Calculations with PET-OMat-S+D3(BJ) in UPET 0.3.1 gave the change in volume per atom and distance to the site's neighbours of 14 lead-doped crystals. These values are collected in the table.

| crystal | crystal structure | defect | change in volume (%) | mean distance to neighbours (Å) |
|---|---|---|---|---|
| SrLaAlO4 | I4mm | Pb-doped, cell of 35 atoms | 5.468 | 2.149 |
| ScAlGa2N4 | Pm | Pb-doped, cell of 32 atoms | 1.555 | 2.182 |
| LiAlO2 | R-3m | Pb-doped, −0.75% biaxial strain in the (0001) plane, cell of 28 atoms | 2.980 | 2.197 |
| Na3Li2ReO6 | C2 | Pb-doped, cell of 36 atoms | 4.121 | 2.437 |
| LiTaO3 | R3c | Pb-doped, cell of 40 atoms | 5.675 | 2.508 |
| GaIn3P4 | R3m | Pb-doped, cell of 32 atoms | 0.877 | 2.622 |
| Al5B2As5P2 | R3m | Pb-doped, cell of 42 atoms | 1.534 | 2.662 |
| Ga3InSe3S | P3m1 | Pb-doped, cell of 32 atoms | 1.003 | 2.668 |
| AlGa4As5 | I-4 | Pb-doped, cell of 40 atoms | 1.886 | 2.707 |
| Ga3In2As5 | R3m | Pb-doped, cell of 30 atoms | 1.130 | 2.709 |
| AlIn5As6 | Cm | Pb-doped, cell of 48 atoms | 0.659 | 2.722 |
| KSbO3 | R-3 | Pb-doped, cell of 40 atoms | 0.357 | 2.727 |
| GaInSe2 | R3m | Pb-doped, cell of 28 atoms | 0.833 | 2.739 |
| InSe | P-6m2 | Pb-doped, +1.5% biaxial strain in the (0001) plane, cell of 32 atoms | 0.495 | 2.841 |

Pb-doped LiTaO3 has the largest change in volume per atom in the table, at 5.675 %. Pb-doped KSbO3 has the smallest, at 0.357 %. In most pairs of crystals, the one with the larger change in volume per atom has the smaller distance to the site's neighbours. Check Pb-doped LiTaO3 and Pb-doped ScAlGa2N4 for yourself. Pb-doped LiTaO3 has the larger change in volume per atom (5.675 %, against 1.555 % for Pb-doped ScAlGa2N4), yet its distance to the site's neighbours (2.508 Å) is larger than that of Pb-doped ScAlGa2N4 (2.182 Å). Compare Pb-doped ScAlGa2N4 and Pb-doped Al5B2As5P2. Their change in volume per atom is close, at 1.555 % and 1.534 %. Their distance to the site's neighbours is far apart, at 2.182 Å and 2.662 Å.